**The density of states near the Fermi level, substitution energy and maximum atomic spin moment of point defects in crystals that contain nickel**

None of the numbers below were measured. The density of states near the Fermi level, substitution energy and maximum atomic spin moment of these 7 point defects in crystals that contain nickel were calculated with r2SCAN in the unnamed plane-wave code.

| crystal | crystal structure | defect | DOS within 0.4 eV of the Fermi level (states/eV per atom) | substitution energy (eV) | max. spin moment of an atom (μB) |
|---|---|---|---|---|---|
| CaNi3O4 | Pm-3n | P-doped, cell of 32 atoms | 0.29 | 4.574 | 0.26 |
| Ni3Pt | Cu3Au type | Cu-doped, cell of 32 atoms | 1.10 | 0.077 | 0.94 |
| Al4CoNi3 | P4/mmm | Au-doped, cell of 64 atoms | 0.38 | 1.044 | 1.24 |
| Ni3O8 | R-3 | N-doped, cell of 33 atoms | 0.25 | 1.138 | 1.37 |
| FeNi3 | Cu3Au type | Rh-doped, cell of 32 atoms | 0.71 | 0.835 | 3.24 |
| FeNi4Pd2Pt | P4mm | Al-doped, cell of 32 atoms | 0.84 | -1.481 | 3.28 |
| AlNi | R-3m | Mn-doped, cell of 32 atoms | 0.46 | 0.464 | 3.34 |

Look down the table and a trend appears: crystals whose density of states near the Fermi level is higher usually have a substitution energy that is lower. P-doped CaNi3O4 and N-doped Ni3O8 go against this trend. P-doped CaNi3O4 has the higher density of states near the Fermi level (0.29 states/eV per atom against 0.25 states/eV per atom), yet its substitution energy is higher, at 4.574 eV against 1.138 eV. Of all the crystals here, P-doped CaNi3O4 has the highest substitution energy (4.574 eV) and Al-doped FeNi4Pd2Pt the lowest (-1.481 eV). All defects are taken as neutral. Their energies assume that atoms are exchanged with the pure elements.